## Elastic constant C13, elastic constant C11, elastic constant C33 and formation energy of crystals that contain indium

The elastic constant C13, elastic constant C11, elastic constant C33 and formation energy of 12 crystals that contain indium are shown below. They were computed with SevenNet 0.13.0 at the SevenNet-l3i5 level.

```
crystal             C13 (GPa)  C11 (GPa)  C33 (GPa)  formation energy (eV/atom)
AlGaInSb3 (P3m1)         21.2       58.9         59                     -0.1251
GaIn3Sb2As2 (R3m)        26.6       63.4         70                     -0.1610
In3Sb2As (P3m1)          28.3       60.5         65                     -0.1408
In2AuSb3 (P-3m1)         32.3       38.8         45                     -0.0472
InTlAs2 (P-4m2)          32.4       64.7         57                     -0.0515
Ga3In2P5 (R3m)           33.4      107.5        127                     -0.3095
In4Ni (I4/mmm)           36.6       60.9         64                     -0.0287
In2AuSn (P3m1)           39.6       34.9         57                     -0.0474
Al3GaIn4S12 (R3)         46.9      131.5        116                     -0.6762
Al2In4As3N3 (P3m1)       62.7       85.2        151                     -0.0190
InAg9SnSb (P4mm)         68.4       93.0         92                     -0.0043
AlIn4N5 (R3m)            81.0      221.7        253                     -0.1589
```

Among these crystals, the elastic constant C33 is highest for AlIn4N5 and lowest for In2AuSb3. The values are 253 GPa and 45 GPa. The elastic constant C11 and the elastic constant C33 tend to rise together. A higher elastic constant C11 usually goes with a higher elastic constant C33. The tendency does not hold for InTlAs2 and In3Sb2As. The elastic constant C11 of InTlAs2 is higher: 64.7 GPa against 60.5 GPa. But its elastic constant C33 is lower: 57 GPa against 65 GPa. An additional exception involves Al3GaIn4S12 and Al2In4As3N3. Al3GaIn4S12 has a higher elastic constant C11, with 131.5 GPa against 85.2 GPa for Al2In4As3N3. Its elastic constant C33 of 116 GPa is nevertheless lower than the 151 GPa of Al2In4As3N3.